Table of computed band gaps for crystals that contain cadmium

We compute the band gaps of 14 crystals that contain cadmium with HSE06, using Quantum ESPRESSO, and collect the results in the table below. The geometries stem from an earlier relaxation at the PBEsol level. The mean atomic mass column reflects the composition only and is not a result of the calculations. The results do not establish that every crystal here can be made, and some are known only from calculations.

```json
[
  {"crystal": "CdAu2SiS4 (I-42m)", "mean atomic mass (u)": 82.83, "band gap (eV)": 1.03},
  {"crystal": "CdS (zinc blende)", "mean atomic mass (u)": 72.23, "band gap (eV)": 1.96},
  {"crystal": "Ba2CdWO6 (Fm-3m)", "mean atomic mass (u)": 66.69, "band gap (eV)": 4.04},
  {"crystal": "CaCd2P2 (P-3m1)", "mean atomic mass (u)": 65.37, "band gap (eV)": 1.66},
  {"crystal": "CdO (wurtzite)", "mean atomic mass (u)": 64.20, "band gap (eV)": 0.88},
  {"crystal": "CdAg2SiS4 (I-42m)", "mean atomic mass (u)": 60.56, "band gap (eV)": 2.06},
  {"crystal": "CsCdF3 (cubic perovskite)", "mean atomic mass (u)": 60.46, "band gap (eV)": 5.16},
  {"crystal": "K2CdSiS4 (I-42m)", "mean atomic mass (u)": 43.37, "band gap (eV)": 2.55},
  {"crystal": "Na2CdSiS4 (I-42m)", "mean atomic mass (u)": 39.34, "band gap (eV)": 2.92},
  {"crystal": "Li2CdSiS4 (I-42m)", "mean atomic mass (u)": 35.33, "band gap (eV)": 3.72},
  {"crystal": "ZnCdB4H16 (Cmm2)", "mean atomic mass (u)": 10.78, "band gap (eV)": 5.02},
  {"crystal": "MnCdB4H16 (Cmm2)", "mean atomic mass (u)": 10.31, "band gap (eV)": 4.42},
  {"crystal": "CaCdB4H16 (Cmm2)", "mean atomic mass (u)": 9.63, "band gap (eV)": 6.20},
  {"crystal": "MgCdB4H16 (Cmm2)", "mean atomic mass (u)": 8.91, "band gap (eV)": 5.80}
]
```

The band gap and the mean atomic mass run in opposite directions: where the band gap is larger, the mean atomic mass is usually lower. Compared with CdO, CdS has a larger band gap (1.96 eV against 0.88 eV), yet a higher mean atomic mass (72.23 u against 64.20 u), contrary to the trend. Another exception involves CdAg2SiS4 and Ba2CdWO6. Here Ba2CdWO6 shows the larger band gap, 4.04 eV against 2.06 eV, and nevertheless a higher mean atomic mass, 66.69 u against 60.56 u for CdAg2SiS4. Along the series Li2CdSiS4 3.72 eV, Na2CdSiS4 2.92 eV, K2CdSiS4 2.55 eV, only one element changes, moving down a group, and the band gap falls at each step.